The table below holds calculated values of elastic constant C13 and transverse speed of sound for 10 crystals of space group P-62m. All of them come from r2SCAN runs in the unnamed code.

```
crystal,C13 (GPa),transverse speed of sound (km/s)
ThCs2F6,21.66,1.77
ThRb2F6,23.31,1.93
ThK2F6,24.76,2.11
ThNa2F6,35.85,2.13
YMgAg,40.00,1.80
YAgSi,64.61,3.09
Fe6Ge2B,136.56,3.26
TaN,171.22,3.73
TaMo2N3,208.27,4.10
TaW2N3,234.12,3.53
```

The elastic constant C13 peaks at 234.12 GPa for TaW2N3 and bottoms out at 21.66 GPa for ThCs2F6. Crystals with a higher transverse speed of sound mostly have a higher elastic constant C13 as well.

ThK2F6 breaks the pattern relative to YMgAg. Its transverse speed of sound is higher (2.11 km/s against 1.80 km/s), and still its elastic constant C13 is lower (24.76 GPa against 40.00 GPa). ThNa2F6 35.85 GPa, ThK2F6 24.76 GPa, ThRb2F6 23.31 GPa, ThCs2F6 21.66 GPa: each step moves one element down its group, and each step lowers the elastic constant C13. Of the crystals, 3 contain tantalum. Their mean elastic constant C13 is 204.54 GPa, compared with 49.54 GPa for the rest.